**Calculated distance to the site's neighbours, change in volume per atom and substitution energy of point defects in crystals that contain germanium**

The distance to the site's neighbours, change in volume per atom and substitution energy in this table were calculated for 19 point defects in crystals that contain germanium with PET-OMAD-S. The calculations were run in UPET.

| crystal | crystal structure | defect | mean distance to neighbours (Å) | change in volume (%) | substitution energy (eV) |
|---|---|---|---|---|---|
| WGe2 | I4/mmm | Ga-doped, cell of 27 atoms | 2.715 | −0.03 | −0.1 |
| Si5Ge7Sn2 | R3m | Al-doped, cell of 42 atoms | 2.474 | 0.37 | 0.0 |
| SiGe | R-3m | Sn-doped, cell of 32 atoms | 2.552 | 1.51 | 0.4 |
| Si2Ge2SnC | Cm | Ga-doped, cell of 36 atoms | 2.331 | −1.42 | −0.4 |
| Si5Ge3 | P-43m | N-doped, cell of 32 atoms | 2.064 | −3.39 | 1.3 |
| Ge3Sn | P3m1 | Al-doped, cell of 36 atoms | 2.562 | 0.10 | 0.5 |
| Si4Ge | R-3m | Ga-doped, cell of 30 atoms | 2.369 | 0.19 | 0.3 |
| Ni4SiGe | Pmn2_1 | Al-doped, cell of 24 atoms | 2.474 | 0.45 | 0.1 |
| Si7Ge | Pm | Sn-doped, cell of 32 atoms | 2.534 | 1.45 | 0.5 |
| Si5Ge5SnC | Pm | Sb-doped, cell of 24 atoms | 2.621 | 3.67 | −0.1 |
| Ta5Ge3 | I4/mcm | In-doped, cell of 32 atoms | 2.725 | 1.42 | 2.3 |
| ZnCu2GeSe4 | I-4 | Ag-doped, cell of 32 atoms | 2.559 | 1.56 | 0.3 |
| Si3Ge4C | R3m | Sn-doped, cell of 32 atoms | 2.486 | 2.10 | −0.8 |
| Si7Ge3Sn2 | P3m1 | Sb-doped, cell of 36 atoms | 2.574 | 0.03 | 0.3 |
| Si5Ge | P3m1 | In-doped, cell of 36 atoms | 2.520 | 1.45 | 1.2 |
| Ge | R-3 | P-doped, cell of 32 atoms | 2.442 | −0.34 | 0.2 |
| GeO2 | P4_2/mnm | Sn-doped, cell of 48 atoms | 2.019 | 1.77 | 0.6 |
| LiGeBO4 | I-4 | Hg-doped, −1.2% biaxial strain in the (001) plane, cell of 56 atoms | 2.185 | 1.95 | 5.3 |
| Si4GeC3 | P-43m | B-doped, cell of 32 atoms | 1.923 | −3.77 | −2.1 |

Among these crystals, Sb-doped Si5Ge5SnC has the largest change in volume per atom, at 3.67 %, and B-doped Si4GeC3 the smallest, at −3.77 %. In this table, the distance to the site's neighbours and the change in volume per atom show no clear relation to each other. All defects here are neutral. Their energies refer to atoms exchanged with the pure elements.